**Crystals of space group P3m1: minimum optical phonon frequency, lattice parameter a and maximum zone-centre phonon frequency without LO shift**

This screening covers 8 crystals of space group P3m1. For each crystal, the minimum optical phonon frequency, lattice parameter a and maximum zone-centre phonon frequency without LO shift were computed at the PBE+D4 level using CP2K.

```
crystal,min. optical phonon at Γ (cm⁻¹),a (Å),"max. phonon at Γ, no LO shift (cm⁻¹)"
In2SbAs,29.5,4.48,204.3
In3SbP2,32.2,4.32,312.3
Hg2PCl,13.8,4.32,284.7
Al2SbAs,54.2,4.17,360.2
Al2SbP,65.2,4.08,421.3
AlGa2As3,-48.2,4.02,371.9
Al2AsP,85.7,3.92,423.2
GaBAsN,141.3,3.28,870.1
```

In this table, the maximum zone-centre phonon frequency without LO shift mostly falls as the lattice parameter a rises. A few crystals may depart from this. Compare Al2SbP with AlGa2As3. The lattice parameter a is 4.08 Å for Al2SbP and 4.02 Å for AlGa2As3. The maximum zone-centre phonon frequency without LO shift, however, is 421.3 cm⁻¹ for Al2SbP and 371.9 cm⁻¹ for AlGa2As3, so that of Al2SbP is higher. The mean lattice parameter a is 4.26 Å for the 4 crystals that contain antimony. It is 3.88 Å for all other crystals listed. Negative values in the phonon table stand for imaginary frequencies. An imaginary frequency shows that the structure is not stable in this form.